**Calculated formation energy, volume per atom and band gap for crystals that contain barium**

I ran PBE+D4 calculations in VASP on 6 crystals that contain barium, and the table below collects their formation energy, volume per atom and band gap.

\begin{tabular}{lrrrr}
\hline
crystal & structure & formation energy (eV/atom) & volume per atom (Å³) & band gap (eV) \\
\hline
Ba4TeSe3 & Pm-3m & -1.979 & 37.61 & 1.8 \\
Ba4Te3Se & Pm-3m & -1.836 & 40.94 & 1.6 \\
Ba2BeN2 & I4/mmm & -0.818 & 20.11 & 0.8 \\
Ba2ZnN2 & I4/mmm & -0.570 & 22.21 & 0.5 \\
BaLaBi & I4/mmm & -0.730 & 39.15 & 0.0 \\
Ba2CaN2 & I4/mmm & -0.400 & 25.39 & 0.0 \\
\hline
\end{tabular}

On the whole, a higher formation energy mostly comes with a smaller band gap here. Compare Ba2ZnN2 with BaLaBi: Ba2ZnN2 has the higher formation energy (−0.570 eV/atom versus −0.730 eV/atom), but a band gap (0.5 eV) that is larger than that of BaLaBi (0.0 eV). The 3 crystals that contain nitrogen have a mean band gap of 0.4 eV. The others average 1.1 eV.